Calculated maximum atomic spin moment and gap between filled and empty levels of point defects in crystals that contain oxygen

The table lists 18 point defects in crystals that contain oxygen. For each, it gives the maximum atomic spin moment and gap between filled and empty levels. The values were calculated with HSE06 in the unnamed plane-wave code. We did not relax the structures here. That had been done earlier with r2SCAN.

```
crystal    crystal structure                               defect  max. spin moment of an atom (μB)  gap between filled and empty levels (eV)
ZrO2                  P2_1/c           Mo-doped, cell of 24 atoms                               1.3                                       3.0
Ni2SiO4               spinel           Se-doped, cell of 28 atoms                               1.8                                       2.5
LiLa2FeO6                R-3  Fe-on-La antisite, cell of 40 atoms                               4.2                                       2.5
LiNbO3                   R3c           Rh-doped, cell of 70 atoms                               1.6                                       2.4
BiFeO3                   R3c           Co-doped, cell of 30 atoms                               3.9                                       2.3
Mg6NiO8                Fm-3m    Li interstitial, cell of 61 atoms                               0.9                                       2.2
ScHfTaO6              P4_2nm         Hf vacancy, cell of 35 atoms                               1.1                                       1.9
BiVO4                 I4_1/a           Hf-doped, cell of 24 atoms                               0.7                                       1.8
TaInO4                  P2/c                              6.25% P                               0.4                                       1.7
Ca2Nb2O7               Fd-3m           Mo-doped, cell of 44 atoms                               0.6                                       1.6
LuVO4               I4_1/amd          V vacancy, cell of 35 atoms                               1.1                                       0.5
Mg2HfGeO6                 R3           Ga-doped, cell of 40 atoms                               0.1                                       0.2
In2CdO4               spinel                             6.25% Mg                               0.1                                       0.2
Ta2O5                   Cmmm            Y-doped, cell of 28 atoms                               0.6                                       0.2
Ag3SeNO3                 R3c            P-doped, cell of 32 atoms                               0.3                                       0.0
WO3                   P6/mmm                             11.1% Cu                               1.2                                       0.0
Nb2Cu3O8                 P-1            W-doped, cell of 26 atoms                               0.7                                       0.0
Ba4Zr3O10             I4/mmm           Cs-doped, cell of 34 atoms                               0.5                                       0.0
```

A larger gap between filled and empty levels generally went with a larger maximum atomic spin moment. This was a tendency, not a strict rule. The tendency failed for TaInO4 with 6.25% P and WO3 with 11.1% Cu. TaInO4 with 6.25% P had a larger gap between filled and empty levels (1.7 eV against 0.0 eV). But its maximum atomic spin moment of 0.4 μB was smaller than the 1.2 μB of WO3 with 11.1% Cu.